**Crystals of space group I-4m2: elastic constant C33, formation energy, Young's modulus and volume per atom**

For 18 crystals of space group I-4m2, elastic constant C33, formation energy, Young's modulus and volume per atom were calculated with PET-OMat-S in UPET and are tabulated below.

| crystal | C33 (GPa) | formation energy (eV/atom) | Young's modulus (GPa) | volume per atom (Å³) |
|---|---|---|---|---|
| Nb4CN2 | 470.32 | -0.8195 | 339.86 | 12.431 |
| Si2PbC3 | 265.49 | 0.4512 | 265.80 | 12.805 |
| TiPtRuSi2 | 318.37 | -0.6258 | 171.48 | 15.356 |
| InB2AsP2 | 198.41 | 0.0333 | 160.86 | 16.556 |
| HfSi2C3 | 308.13 | -0.0841 | 137.60 | 12.259 |
| LaCoCuGe2 | 136.85 | -0.5205 | 130.67 | 17.895 |
| Si4Ge5Sn | 107.80 | 0.0559 | 107.39 | 23.369 |
| Al2InAsP2 | 102.28 | -0.4399 | 97.10 | 23.455 |
| Ni2AuPd | 230.01 | 0.0478 | 91.41 | 13.783 |
| Al2GaSbAs2 | 87.48 | -0.2947 | 84.12 | 25.788 |
| CaZnNiP2 | 65.22 | -0.6076 | 74.79 | 15.911 |
| BaCoNiAs2 | 76.28 | -0.6183 | 72.06 | 20.227 |
| Al6GaSb7 | 74.56 | -0.1454 | 71.17 | 30.198 |
| RbFeNiAs2 | 43.54 | -0.3502 | 58.93 | 21.069 |
| Ge5Sn2Pb3 | 58.49 | 0.1724 | 55.65 | 32.086 |
| Ge2Pb3C | 61.28 | 0.7522 | 48.53 | 28.339 |
| Cd2HgSe2S | 56.95 | -0.4792 | 41.63 | 28.907 |
| Sc2AgAsSe2 | 49.83 | -0.9446 | 17.94 | 28.293 |

Crystals with a higher elastic constant C33 mostly have a higher Young's modulus as well. Compared with LaCoCuGe2, Ni2AuPd has a higher elastic constant C33, 230.01 GPa against 136.85 GPa, but a lower Young's modulus, 91.41 GPa against 130.67 GPa.

These calculations leave open whether all crystals can be made, and some are known only on paper.